# Calculated density and lattice parameter a for crystals of space group I-42d that contain arsenic

This table contains 8 crystals of space group I-42d that contain arsenic with their density and lattice parameter a, calculated with PET-MAD-S 1.6 in UPET 0.3.1. The mean atomic mass is not a calculated result. It follows from the chemical formula.

\begin{tabular}{lrrr}
\hline
crystal & density (g/cm³) & mean atomic mass (u) & a (Å) \\
\hline
SiPbAs2 & 6.272 & 96.28 & 6.8920 \\
CdGeAs2 & 5.502 & 83.72 & 5.9878 \\
ZnSnAs2 & 5.477 & 83.48 & 5.8673 \\
AlInAs2 & 4.753 & 72.91 & 5.8970 \\
ZnGeAs2 & 5.289 & 71.96 & 5.6770 \\
GaAlAs2 & 4.473 & 61.64 & 5.6779 \\
ZnSiAs2 & 4.695 & 60.83 & 5.6028 \\
CuAsN2 & 6.281 & 41.62 & 4.5752 \\
\hline
\end{tabular}

Mean atomic mass and lattice parameter a tend to rise together across the table. ZnSnAs2 and AlInAs2 do not follow this tendency. The mean atomic mass of ZnSnAs2 is higher (83.48 u vs. 72.91 u), yet its lattice parameter a is smaller than that of AlInAs2 (5.8673 Å vs. 5.8970 Å). For ZnSiAs2 5.6028 Å, ZnGeAs2 5.6770 Å, ZnSnAs2 5.8673 Å, where only one element changes down its group, each step raises lattice parameter a. Of all entries, SiPbAs2 has the largest lattice parameter a, at 6.8920 Å, and CuAsN2 the smallest, at 4.5752 Å.